Crystals of space group Cm: formation energy and electronic permittivity

The following table brings together 10 crystals of space group Cm, with formation energy and electronic permittivity for each, as calculated with r2SCAN in the unnamed program.

| crystal | formation energy (eV/atom) | electronic relative permittivity |
|---|---|---|
| Na2LiTaSe3S | -1.198 | 2.6 |
| La2SiGeO7 | -3.094 | 3.3 |
| ZrHfTi2O8 | -3.513 | 4.5 |
| HfTiO4 | -3.494 | 4.5 |
| MgCdTeS | -1.016 | 5.5 |
| Zn2AlAgSeS3 | -0.907 | 5.6 |
| Ga4Te2Se3S | -0.645 | 6.2 |
| Al3GaHg2Se4 | -0.614 | 6.2 |
| Zn3Be3TeSe5 | -0.759 | 6.2 |
| B4As3P | -0.178 | 9.0 |

ZrHfTi2O8 has the lowest formation energy in the table (-3.513 eV/atom), and B4As3P the highest (-0.178 eV/atom). As a rule, crystals with a higher formation energy here also have a higher electronic permittivity, though the pattern is not without exceptions.

The comparison between Na2LiTaSe3S and ZrHfTi2O8 breaks the pattern. The formation energy is -1.198 eV/atom for Na2LiTaSe3S and -3.513 eV/atom for ZrHfTi2O8, but the electronic permittivity of Na2LiTaSe3S, 2.6, is lower than the 4.5 found for ZrHfTi2O8. Averaged over the 3 crystals that contain oxygen, the formation energy comes to -3.367 eV/atom. The remaining crystals average -0.760 eV/atom.